## Net spin moment per atom and mean nearest-neighbour distance for a set of films that contain manganese

Values of net spin moment per atom and mean nearest-neighbour distance for 13 films that contain manganese are given below. They were calculated with GPAW 26.7.0 at the PBEsol level.

| crystal | crystal structure | film | net moment per atom (μB) | mean nearest-neighbour distance (Å) |
|---|---|---|---|---|
| Mn2As(100) | P4/nmm | 3.6 Å | 2.121 | 2.439 |
| MnZnS2(11-20) | P3m1 | 7.7 Å | 1.250 | 2.291 |
| Mn2Au5(100) | C2/m | 9.0 Å | 1.246 | 2.728 |
| Mn3P2Te(100) | – | 8 Å, Te at the surface | 1.121 | 2.337 |
| MnNi2Sn(110) | Heusler | 6.3 Å | 1.103 | 2.515 |
| MnP(100) | Pnma | 5.2 Å | 1.065 | 2.279 |
| MnTeS(100) | Pca2_1 | 5.9 Å | 1.000 | 2.352 |
| RbMnSb(100) | P4/nmm | 6.9 Å | 0.998 | 2.868 |
| MnZn2Au(110) | P4/mmm | 3.9 Å | 0.938 | 2.635 |
| Mn2AsP(010) | Pmc2_1 | 17.7 Å | 0.844 | 2.277 |
| YMnSi(100) | P4/nmm | 3.9 Å | 0.591 | 2.505 |
| NbMn(010) | Cmmm | 11.1 Å | 0.356 | 2.535 |
| Mn2Al3B10(11-20) | – | 8 Å, Mn at the surface | 0.284 | 1.894 |

Of all crystals listed, RbMnSb(100) has the largest mean nearest-neighbour distance (2.868 Å) and Mn2Al3B10(11-20) the smallest (1.894 Å). For these crystals, the mean nearest-neighbour distance and the net spin moment per atom appear unrelated. MnNi2Sn(110) and NbMn(010) have nearly the same mean nearest-neighbour distance, 2.515 Å and 2.535 Å. Their net spin moments per atom differ clearly: 1.103 μB against 0.356 μB.